Net spin moment per atom and density of states near the Fermi level for a set of crystals that contain iridium

The calculations used PBEsol in VASP and cover 15 crystals that contain iridium. For each, the table gives the net spin moment per atom and density of states near the Fermi level.

```
crystal       structure  net moment per atom (μB)  DOS within 0.2 eV of the Fermi level (states/eV per atom)
FeIrTeC          Pmn2_1                      0.00                                                        0.6
Al5CoCuIrRu2         Pm                      0.02                                                        0.3
HfCoIrSi2          Cmme                      0.04                                                        0.5
Li2IrMoO6            R3                      0.09                                                        0.5
Ga3Co2Ir         P4/mmm                      0.09                                                        0.4
MnGa4Ir3          Im-3m                      0.13                                                        0.5
NiCuIr             P3m1                      0.18                                                        1.2
AlCoCuIr          F-43m                      0.26                                                        1.0
Mn2Ir7            P-31m                      0.32                                                        1.0
AlCoNiIr           Pmmm                      0.35                                                        1.2
FeNi3Ir3Ge         P4mm                      0.42                                                        1.0
MnFeNi3Ir3        P-4m2                      0.74                                                        1.1
GdMgIr4           F-43m                      1.15                                                        0.9
Co6Ir               R-3                      1.35                                                        1.5
Fe2CoIr            Cmmm                      1.84                                                        0.9
```

The largest net spin moment per atom in the table belongs to Fe2CoIr, at 1.84 μB, and the smallest net spin moment per atom to FeIrTeC, at 0.00 μB. A higher density of states near the Fermi level generally goes with a larger net spin moment per atom, although not in every case. A departure from this pattern appears for NiCuIr and GdMgIr4. The density of states near the Fermi level is higher for NiCuIr (1.2 states/eV per atom) than for GdMgIr4 (0.9 states/eV per atom), yet the net spin moment per atom is smaller for NiCuIr (0.18 μB) than for GdMgIr4 (1.15 μB). The same kind of deviation occurs for AlCoNiIr and Fe2CoIr. AlCoNiIr shows the higher density of states near the Fermi level of the two, 1.2 states/eV per atom compared with 0.9 states/eV per atom. Its net spin moment per atom is still smaller than that of Fe2CoIr, 0.35 μB compared with 1.84 μB.

Not all crystals considered here are necessarily possible to make. Some exist only on paper, and calculations of this kind do not decide the question.